**Calculated change in volume per atom and substitution energy for point defects in crystals that contain indium**

We calculated the change in volume per atom and substitution energy of 11 point defects in crystals that contain indium with PBEsol, using VASP, and list them in the table.

| crystal | crystal structure | defect | change in volume (%) | substitution energy (eV) |
|---|---|---|---|---|
| Ga2InP3 | I-4m2 | Ge-doped, cell of 30 atoms | 0.9 | 1.6 |
| Al2In4Sb3As3 | P3m1 | Si-doped, cell of 36 atoms | −1.8 | 1.0 |
| InCuO2 | R-3m | Cl-doped, cell of 28 atoms | 4.5 | 2.6 |
| Sc2InN3 | P-3m1 | C-doped, cell of 24 atoms | 0.9 | 3.6 |
| ScAl2InN4 | I-4 | Si-doped, −1% biaxial strain in the (001) plane, cell of 32 atoms | −1.9 | −0.7 |
| Nb2InC | P6_3/mmc | B-doped, cell of 32 atoms | 0.5 | 0.2 |
| Ga5InN6 | R3 | Si-doped, cell of 24 atoms | −0.5 | −0.3 |
| GaInS3 | R32 | Cd-doped, cell of 30 atoms | 0.0 | 1.3 |
| Ga2InN3 | I-4m2 | Ge-doped, +2% biaxial strain in the (001) plane, cell of 30 atoms | 0.6 | 1.2 |
| In2TeSe | R-3m | P-doped, cell of 28 atoms | −1.5 | 0.6 |
| InPd | R-3m | Cd-doped, cell of 32 atoms | −0.3 | 0.1 |

Crystals with a larger change in volume per atom tend to have a higher substitution energy as well. One exception is Cd-doped InPd, which has a larger change in volume per atom than Si-doped Al2In4Sb3As3 (−0.3 % against −1.8 %) but a lower substitution energy (0.1 eV against 1.0 eV). The substitution energy ranges from −0.7 eV for Si-doped ScAl2InN4 up to 3.6 eV for C-doped Sc2InN3. All defects considered here are neutral, with energies given for atoms exchanged with the pure elements.